The following table holds calculated values of the Young's modulus, Debye temperature and volume per atom for 7 crystals of space group Pmm2. The calculations were done with PET-OMAD-S+D3(BJ) in UPET 0.3.1.

```
crystal   Young's modulus (GPa)  elastic Debye temperature (K)  volume per atom (Å³)
AlInAsP                   81.59                         309.76                  23.4
MgZn5S6                   77.39                         339.46                  19.2
GaInAs2                   76.90                         262.06                  24.6
MgZn5Se6                  65.48                         259.96                  22.2
Zn4Te3Se                  63.88                         230.07                  25.6
MgZn5Te6                  54.01                         210.90                  27.8
Cd4Te3Se                  35.26                         155.28                  31.4
```

The highest Young's modulus in the table is found for AlInAsP (81.59 GPa), and the lowest for Cd4Te3Se (35.26 GPa). A tendency can be seen for the Young's modulus to be higher where the Debye temperature is higher. An exception is seen with MgZn5S6 and AlInAsP: MgZn5S6 has the higher Debye temperature (339.46 K against 309.76 K), yet its Young's modulus (77.39 GPa) is lower than that of AlInAsP (81.59 GPa). For the 3 crystals that contain tellurium, the mean Young's modulus is 51.05 GPa. For the remaining ones, it is 75.34 GPa.